### Computed maximum gap near the Fermi level and maximum atomic spin moment across point defects in crystals that contain fluorine

All values below come from HSE06@PBE calculations in GPAW and give the maximum gap near the Fermi level and maximum atomic spin moment of 9 point defects in crystals that contain fluorine. The crystal structures come from an earlier relaxation with r2SCAN.

```
crystal,crystal structure,defect,max. gap near the Fermi level (eV),max. spin moment of an atom (μB)
InF3,R-3c,"Pb-doped, cell of 32 atoms",3.133,0.29
Cs2IF,P4/mbm,"Te-doped, cell of 32 atoms",2.080,0.32
SrClF,P4/nmm,12.5% O,4.406,0.45
SrF2,fluorite,"Ag-doped, cell of 24 atoms",4.671,0.57
LiF,rock salt,"F interstitial, cell of 33 atoms",7.372,0.35
ZnF2,rutile,"Au-doped, cell of 24 atoms",2.450,0.64
AlF3,ReO3 type,"F vacancy, cell of 31 atoms",6.186,0.10
KBe2BO3F2,R32,"Cl-doped, cell of 36 atoms",3.834,0.12
RbAsF6,R-3,"F vacancy, cell of 23 atoms",3.528,0.26
```

Of all entries, the F interstitial in LiF has the largest maximum gap near the Fermi level, 7.372 eV, and Te-doped Cs2IF the smallest, 2.080 eV. The maximum atomic spin moment and the maximum gap near the Fermi level show no clear relation here.